The table lists the density of states near the Fermi level and maximum atomic spin moment of 14 films with (0001) faces, all calculated with PBEsol in FLEUR.

```json
[
  {"crystal": "Hf2Ti9In(0001)", "crystal structure": "–", "film": "7 Å, Hf at the surface", "DOS within 0.2 eV of the Fermi level (states/eV per atom)": 1.78, "max. spin moment of an atom (μB)": 0.43},
  {"crystal": "Ni(0001)", "crystal structure": "–", "film": "12 Å, Ni at the surface", "DOS within 0.2 eV of the Fermi level (states/eV per atom)": 1.99, "max. spin moment of an atom (μB)": 0.70},
  {"crystal": "Ce2SeO2(0001)", "crystal structure": "–", "film": "12 Å, Se at the surface", "DOS within 0.2 eV of the Fermi level (states/eV per atom)": 2.04, "max. spin moment of an atom (μB)": 0.72},
  {"crystal": "TiOF(0001)", "crystal structure": "R-3m", "film": "17.3 Å", "DOS within 0.2 eV of the Fermi level (states/eV per atom)": 0.72, "max. spin moment of an atom (μB)": 0.83},
  {"crystal": "Ce2O3(0001)", "crystal structure": "P-3m1", "film": "11.9 Å", "DOS within 0.2 eV of the Fermi level (states/eV per atom)": 1.88, "max. spin moment of an atom (μB)": 0.87},
  {"crystal": "CoCu(0001)", "crystal structure": "–", "film": "8 Å, Cu at the surface", "DOS within 0.2 eV of the Fermi level (states/eV per atom)": 0.53, "max. spin moment of an atom (μB)": 1.62},
  {"crystal": "CoNiCu(0001)", "crystal structure": "–", "film": "12 Å, Cu at the surface", "DOS within 0.2 eV of the Fermi level (states/eV per atom)": 1.05, "max. spin moment of an atom (μB)": 1.64},
  {"crystal": "Co2Ru(0001)", "crystal structure": "–", "film": "12 Å, Ru at the surface", "DOS within 0.2 eV of the Fermi level (states/eV per atom)": 1.15, "max. spin moment of an atom (μB)": 1.67},
  {"crystal": "CoIr(0001)", "crystal structure": "–", "film": "8 Å, Ir at the surface", "DOS within 0.2 eV of the Fermi level (states/eV per atom)": 1.11, "max. spin moment of an atom (μB)": 1.70},
  {"crystal": "PrY2(0001)", "crystal structure": "–", "film": "8 Å, Y at the surface", "DOS within 0.2 eV of the Fermi level (states/eV per atom)": 3.32, "max. spin moment of an atom (μB)": 1.75},
  {"crystal": "CoNi2(0001)", "crystal structure": "–", "film": "12 Å, Ni at the surface", "DOS within 0.2 eV of the Fermi level (states/eV per atom)": 1.28, "max. spin moment of an atom (μB)": 1.75},
  {"crystal": "Co(0001)", "crystal structure": "–", "film": "8 Å, Co at the surface", "DOS within 0.2 eV of the Fermi level (states/eV per atom)": 0.79, "max. spin moment of an atom (μB)": 1.75},
  {"crystal": "Co2Cu3(0001)", "crystal structure": "–", "film": "10 Å, Co at the surface", "DOS within 0.2 eV of the Fermi level (states/eV per atom)": 0.92, "max. spin moment of an atom (μB)": 1.77},
  {"crystal": "Co2Ni(0001)", "crystal structure": "CdI2 type", "film": "12.0 Å", "DOS within 0.2 eV of the Fermi level (states/eV per atom)": 1.18, "max. spin moment of an atom (μB)": 1.80}
]
```

Among these crystals, CoCu(0001) has the lowest density of states near the Fermi level, 0.53 states/eV per atom, and PrY2(0001) the highest, 3.32 states/eV per atom. In this table, the maximum atomic spin moment and the density of states near the Fermi level show no clear relation to each other. PrY2(0001) and Co2Cu3(0001) have nearly the same maximum atomic spin moment, 1.75 μB and 1.77 μB, but clearly different densities of states near the Fermi level, 3.32 states/eV per atom and 0.92 states/eV per atom.